The following table summarises volume per atom and minimum direct gap for 8 crystals of space group P3m1. The values were computed in VASP at the optPBE-vdW level. Mean atomic masses were determined from the formulae and are not outputs of the calculations.

| crystal | mean atomic mass (u) | volume per atom (Å³) | minimum direct gap (eV) |
|---|---|---|---|
| AlB2N3 | 15.1 | 7.551 | 4.4 |
| ZnS | 48.7 | 20.433 | 2.0 |
| ZnBeTe2 | 82.4 | 26.438 | 1.7 |
| MgZnTe2 | 86.2 | 32.261 | 1.2 |
| Mg2ZnCdO4 | 36.3 | 13.406 | 0.9 |
| ScGe2BiTe5 | 115.2 | 31.020 | 0.7 |
| ZnCdTe2 | 108.2 | 33.248 | 0.5 |
| ScGe2SbTe5 | 105.6 | 30.407 | 0.5 |

- If the table is divided, the 5 crystals that contain tellurium give a mean minimum direct gap of 0.9 eV, and the others give 2.4 eV.
- A larger minimum direct gap mostly goes with a lower mean atomic mass.
- The tendency does not hold for ZnBeTe2 compared with Mg2ZnCdO4. With minimum direct gap values of 1.7 eV and 0.9 eV, their mean atomic masses are 82.4 u and 36.3 u, so the mean atomic mass of ZnBeTe2 is higher.